Here we compare 15 crystals of three elements by their formation energy, density, net spin moment per atom and mean nearest-neighbour distance. All values come from calculations with rev-vdW-DF2 in VASP.

```
crystal	structure	formation energy (eV/atom)	density (g/cm³)	net moment per atom (μB)	mean nearest-neighbour distance (Å)
CoH2O2	P-3m1	-0.8597	4.00	0.60	1.20
CuGeO2	Cm	-0.8688	5.96	0.10	1.94
MgCu3O4	I4mm	-1.0303	4.78	0.10	1.95
MnZnO2	P4mm	-1.2113	5.32	0.94	1.98
CuSnO2	Imma	-0.9514	5.19	0.08	2.02
Na2Co3F8	R-3m	-2.1025	3.67	0.69	2.08
Fe2PCl	P4mm	-0.1393	4.42	1.06	2.31
MnFeSe2	P-4m2	-0.2904	6.16	0.76	2.38
Zn2CrSe4	P-42m	-0.3650	4.61	0.29	2.38
ReMoSe4	R3m	-0.3758	8.12	0.07	2.54
CoNiBr4	P2/m	-0.5433	5.22	0.81	2.54
MnZnBr4	P2/m	-1.0054	4.71	0.83	2.65
Cr2SbTe2	P6_3/mmc	-0.0372	6.74	1.10	2.69
CrMoTe4	P-6m2	-0.1401	7.17	0.34	2.71
CoBi2Te4	R-3m	-0.0602	8.07	0.14	2.89
```

Of all entries, Cr2SbTe2 has the largest net spin moment per atom, at 1.10 μB, and ReMoSe4 the smallest net spin moment per atom, at 0.07 μB. In this table, the net spin moment per atom and the density show no clear relation. If we average over the 3 crystals that contain copper, we obtain a net spin moment per atom of 0.09 μB. The remaining crystals give 0.64 μB.